Films with (001) faces that contain boron: mean nearest-neighbour distance, work function and surface energy

For 15 films with (001) faces that contain boron, we calculated the mean nearest-neighbour distance, work function and surface energy with PBEsol, using VASP, and collect the results here.

```
crystal       crystal structure    film  mean nearest-neighbour distance (Å)  work function (eV)  surface energy (J/m²)
Li2Pt3B(001)             P4_332   5.1 Å                                 2.25                 4.4                   1.73
AlMoB(001)                 Cmcm   6.2 Å                                 2.15                 4.5                   3.04
Pd3B(001)                  Pnma   7.2 Å                                 2.07                 5.0                   1.66
MoB(001)                   Cmcm  10.7 Å                                 2.04                 4.4                   3.81
Fe2MoB4(001)               Immm  12.5 Å                                 1.94                 4.7                   2.74
CoNiB2(001)              P2_1/m  16.0 Å                                 1.92                 4.7                   2.59
Co2MoB4(001)               Immm  18.5 Å                                 1.92                 5.1                   2.64
NiB(001)                   Cmcm   5.9 Å                                 1.92                 5.3                   2.83
Fe4B3(001)                 C2/c   7.4 Å                                 1.92                 4.6                   3.81
CoB(001)                   Pnma   7.8 Å                                 1.91                 5.2                   3.60
FeB(001)                   Pnma   5.9 Å                                 1.89                 4.8                   3.28
GdB12(001)                Fm-3m   7.5 Å                                 1.75                 5.2                   3.94
ZrB12(001)                Fm-3m   7.4 Å                                 1.74                 5.4                   4.03
FeB4(001)                  Pnnm   9.0 Å                                 1.74                 5.4                   2.85
ScBN2(001)                 C2/m   9.8 Å                                 1.69                 4.7                   0.27
```

Broadly, a larger work function goes with a smaller mean nearest-neighbour distance in this set. Compare NiB(001) and ScBN2(001): NiB(001) has the larger work function, 5.3 eV against 4.7 eV, yet its mean nearest-neighbour distance of 1.92 Å is larger than the 1.69 Å found for ScBN2(001). Of all entries, Li2Pt3B(001) has the largest mean nearest-neighbour distance, at 2.25 Å, and ScBN2(001) the smallest, at 1.69 Å.